For this table I ran GPAW with HSE06@PBE on 18 films that contain aluminium and took their ionisation energy, electron affinity and band gap from the output. All structures had been relaxed with r2SCAN first, and I used them as they were.

```
crystal           crystal structure                    film  ionisation energy (eV)  electron affinity (eV)  band gap (eV)
Al2SbAs(110)                      –  9 Å, As at the surface                    5.32                     3.8          1.520
Al2GaAsP2(11-20)               P3m1                   3.9 Å                    6.25                     3.4          2.839
AlGaO3(010)                      Cc                   5.6 Å                    8.41                     3.5          4.926
AlInAsP(100)                 Pmn2_1                   8.2 Å                    5.79                     3.7          2.059
AlN(10-10)                 wurtzite                  13.5 Å                    6.56                     2.5          4.031
AlGa4As5(11-20)                 R3m                   6.0 Å                    5.46                     4.6          0.876
Al5AsP4(100)                   Imm2                   7.8 Å                    6.13                     4.0          2.142
AlBPN(11-20)                   P3m1                  11.1 Å                    5.42                     3.1          2.320
Al4GeO8(001)                   C2/m                  22.8 Å                    7.89                     3.9          3.992
Al4GaAs5(010)                    Cm                   6.0 Å                    5.74                     4.7          1.044
AlGaS3(010)                      Cc                  12.8 Å                    7.17                     4.0          3.214
AlPO4(110)                   C222_1                  10.2 Å                    9.44                     2.3          7.163
AlGa2As3(100)                  Imm2                  10.0 Å                    5.45                     4.0          1.404
AlGa2InP4(010)                   Cm                   7.8 Å                    5.95                     3.5          2.448
AlP(11-20)                 wurtzite                   7.7 Å                    6.31                     3.6          2.729
AlSb(110)                         –  9 Å, Sb at the surface                    5.19                     3.8          1.376
AlGa2As2P(010)                 Imm2                   5.9 Å                    5.64                     4.7          0.941
Al3As2P(100)                  I-4m2                   6.0 Å                    5.83                     4.8          1.014
```

As far as I can see, ionisation energy and band gap tend to rise together here. I'd point out Al3As2P(100) and AlBPN(11-20) as a counterexample. Al3As2P(100) has an ionisation energy of 5.83 eV and AlBPN(11-20) one of 5.42 eV, while their band gaps are 1.014 eV and 2.320 eV, so the band gap of Al3As2P(100) is smaller. The spread in ionisation energy is set by AlPO4(110), at 9.44 eV, and AlSb(110), at 5.19 eV.